**Elastic constant C11, shear modulus and formation energy of selected crystals that contain indium**

Using r2SCAN within VASP 6.6.1, we calculated the elastic constant C11, shear modulus and formation energy of 9 crystals that contain indium. The results are collected in the table.

| crystal | structure | C11 (GPa) | shear modulus (GPa) | formation energy (eV/atom) |
|---|---|---|---|---|
| Hf3InN4 | Pm-3m | 482.5 | 126.81 | -1.341 |
| Mg2InAgSe4 | I-42m | 63.9 | 15.60 | -0.998 |
| InTlS2 | I4/mcm | 50.1 | 14.33 | -0.687 |
| InCuSe2 | I-42d | 79.9 | 23.14 | -0.562 |
| AlInP2 | P3m1 | 137.1 | 41.24 | -0.521 |
| GaIn2P3 | P3m1 | 132.5 | 39.51 | -0.385 |
| GaIn2N3 | P3m1 | 252.6 | 64.93 | -0.230 |
| In2BiAs | P-4m2 | 76.8 | 20.68 | -0.189 |
| InCu3 | Cu3Au type | 152.5 | 40.47 | 0.027 |

With some exceptions, the crystals with a higher shear modulus also show a higher elastic constant C11. This tendency is not without exceptions. Although AlInP2 has the higher shear modulus (41.24 GPa against 40.47 GPa for InCu3), its elastic constant C11 of 137.1 GPa is lower than that of InCu3, 152.5 GPa. The highest shear modulus in the table, 126.81 GPa, belongs to Hf3InN4, and the lowest, 14.33 GPa, to InTlS2.